Calculated distance to the site's neighbours, change in volume per atom and density of states near the Fermi level of point defects in crystals that contain oxygen

Calculations with r2SCAN in VASP supplied the distance to the site's neighbours, change in volume per atom and density of states near the Fermi level shown below for 10 point defects in crystals that contain oxygen.

\begin{tabular}{lrrrrr}
\hline
crystal & crystal structure & defect & mean distance to neighbours (Å) & change in volume (\%) & DOS within 0.4 eV of the Fermi level (states/eV per atom) \\
\hline
Ba2YCu3O7 & Pmmm & 16.7\% In & 2.083 & 4.03 & 0.18 \\
KNb4O5F & P4/mmm & N-doped, cell of 33 atoms & 2.047 & -0.08 & 0.25 \\
BaTaO3 & cubic perovskite & 25\% Nb & 2.078 & 0.19 & 0.24 \\
CdO & rock salt & 6.25\% As & 2.570 & 4.38 & 0.23 \\
CuO & P4\_2/mmc & 12.5\% N & 1.907 & -0.75 & 0.50 \\
Ag5Pb2O6 & P-31m & 16.7\% Al & 1.956 & -4.48 & 0.08 \\
NbO & Pm-3m & Bi-doped, cell of 24 atoms & 2.310 & 3.77 & 0.35 \\
IrO2 & Pa-3 & 12.5\% Al & 1.942 & -1.98 & 0.57 \\
InSnO4 & I-4m2 & Pb-doped, cell of 30 atoms & 2.152 & 1.60 & 1.05 \\
SrPd3O4 & Pm-3n & P-doped, cell of 32 atoms & 2.159 & 3.43 & 0.24 \\
\hline
\end{tabular}

Crystals with a larger change in volume per atom tend to have a larger distance to the site's neighbours as well, although the relation is not strict. Compared with P-doped SrPd3O4, Ba2YCu3O7 with 16.7% In has the larger change in volume per atom (4.03 % against 3.43 %) and yet the smaller distance to the site's neighbours (2.083 Å against 2.159 Å). The change in volume per atom ranges from -4.48 % for Ag5Pb2O6 with 16.7% Al to 4.38 % for CdO with 6.25% As.